## The minimum direct gap, volume per atom and density of crystals that contain zirconium

Calculations with MS2 in GPAW provided the minimum direct gap, volume per atom and density of 6 crystals that contain zirconium, which are listed in the table below. The mean atomic mass requires no calculation, since it is determined by the formula alone.

```
crystal         structure  minimum direct gap (eV)  volume per atom (Å³)  density (g/cm³)  mean atomic mass (u)
ZrO2             P4_2/nmc                    4.562                11.135              6.1                  41.1
ZrO2             fluorite                    4.157                10.882              6.3                  41.1
ZrS2             fluorite                    0.207                20.327              4.2                  51.8
BaZrO3   cubic perovskite                    3.770                14.800              6.2                  55.3
ZrRhAs       half-Heusler                    1.449                18.479              8.1                  89.7
ZrGaAu       half-Heusler                    0.682                20.208              9.8                 119.3
```

In general, a larger volume per atom goes with a smaller minimum direct gap, although the trend is not strict. ZrO2 (P4_2/nmc) and ZrO2 (fluorite) run against this tendency. ZrO2 (P4_2/nmc) has the larger volume per atom of the two (11.135 Å³ and 10.882 Å³), while its minimum direct gap is larger (4.562 eV and 4.157 eV).